The following table reports calculated band gaps for 7 crystals that contain germanium, obtained with PBEsol in VASP 6.6.1. Prior to these calculations, the crystal structures were relaxed with r2SCAN. The mean atomic mass listed in the table is not a calculated quantity but follows directly from the chemical formula.

| crystal | structure | mean atomic mass (u) | band gap (eV) |
|---|---|---|---|
| ZrSi2GeO8 | P3 | 29 | 4.7 |
| SiGeO4 | P2/c | 27 | 3.4 |
| SiGe5N8 | Pm | 36 | 2.5 |
| Zn2Ge2AsP3 | C2 | 55 | 1.0 |
| SiGe2Sn | Pm | 73 | 0.0 |
| Nb3Ge | Pm-3n | 88 | 0.0 |
| Pd2Ge | P-62m | 95 | 0.0 |

For the majority of entries, a crystal whose mean atomic mass is higher than that of another has a smaller band gap. This trend is not without exceptions. ZrSi2GeO8 has a higher mean atomic mass than SiGeO4 (29 u against 27 u), yet its band gap is larger (4.7 eV against 3.4 eV). For the 4 crystals that contain silicon, we obtain a mean band gap of 2.6 eV, while the rest average 0.3 eV.